**Computed band gap and refractive index of crystals of space group Pn-3m**

Below are the band gap and refractive index of 8 crystals of space group Pn-3m. These were computed, not measured. We used PBEsol as run in VASP 6.6.1.

```
crystal   band gap (eV)  long-wavelength refractive index
KNa3O2             1.51                             1.832
Na3LiTe2           2.18                             2.120
Na3LiO2            2.38                             1.775
NaLi3Te2           2.52                             2.196
NaLi3O2            3.82                             1.735
SiC2N4             4.21                             1.616
Ca2Cl3F            5.08                             1.738
Sr2ClF3            5.80                             1.578
```

The refractive index was highest for NaLi3Te2 (2.196) and lowest for Sr2ClF3 (1.578). A larger band gap generally went with a lower refractive index. This was a tendency, not a strict rule. The tendency failed for NaLi3Te2 and KNa3O2. NaLi3Te2 had a larger band gap (2.52 eV against 1.51 eV). But its refractive index of 2.196 was higher than the 1.832 of KNa3O2. Among the crystals that contain sodium, 5 in all, the refractive index averaged 1.932. The remaining crystals averaged 1.644.